# Computed mean nearest-neighbour distance and elastic constant C12 for crystals that contain zinc

Calculated values of mean nearest-neighbour distance and elastic constant C12 for 16 crystals that contain zinc are given below. All runs used SevenNet-l3i5 in SevenNet 0.13.0.

| crystal | structure | mean nearest-neighbour distance (Å) | C12 (GPa) |
|---|---|---|---|
| Zn4SiGeO8 | P3m1 | 1.83 | 122 |
| MgZnGeSnO6 | R3 | 1.97 | 122 |
| Na2VZnO4 | P-6m2 | 1.98 | 102 |
| MgZnO2 | R3m | 2.00 | 93 |
| MgZnGa4O8 | F-43m | 2.00 | 136 |
| ZnPbSb4O12 | P-31m | 2.06 | 117 |
| ZnF2 | rutile | 2.06 | 83 |
| Ca6Ti2ZnCoO12 | R32 | 2.09 | 94 |
| RbKZn2F6 | P4/mmm | 2.24 | 47 |
| Zn3Si2GeP6 | P31m | 2.28 | 46 |
| Zn2SeS | P3m1 | 2.40 | 50 |
| ZnCuAs | half-Heusler | 2.56 | 74 |
| Zn2AuPtGe2 | R-3m | 2.61 | 78 |
| Mg3ZnSeS3 | Pm-3m | 2.64 | 50 |
| Zn2FeSi | Heusler | 2.64 | 102 |
| MgZnAgGe | F-43m | 2.88 | 66 |

Of the crystals in the table, MgZnAgGe had the largest mean nearest-neighbour distance (2.88 Å) and Zn4SiGeO8 the smallest mean nearest-neighbour distance (1.83 Å). The table showed a tendency for the mean nearest-neighbour distance to be smaller in crystals whose elastic constant C12 was higher. Against this tendency, the mean nearest-neighbour distance of Zn2FeSi (2.64 Å) was larger than that of RbKZn2F6 (2.24 Å), even though Zn2FeSi had the higher elastic constant C12 (102 GPa against 47 GPa).